# Crystals of space group Fm-3m: computed bulk moduli

For 9 crystals of space group Fm-3m we compute the bulk moduli with LDA in the unnamed plane-wave code. The table gives the values. We take the mean atomic mass directly from the formula, not from the calculations.

```
crystal  mean atomic mass (u)  bulk modulus (GPa)
ZrS                      61.6                 157
SeS                      55.5                  94
Y                        88.9                  46
LaBi                    173.9                  56
Mg                       24.3                  39
K2PtCl6                  54.0                  25
Ta                      180.9                 211
Hf                      178.5                 116
Zn                       65.4                 100
```

In most cases a higher bulk modulus comes with a higher mean atomic mass. ZrS departs from this tendency. Its bulk modulus is higher than that of LaBi (157 GPa against 56 GPa), but its mean atomic mass is lower (61.6 u against 173.9 u). The largest value of the bulk modulus belongs to Ta (211 GPa) and the smallest to K2PtCl6 (25 GPa).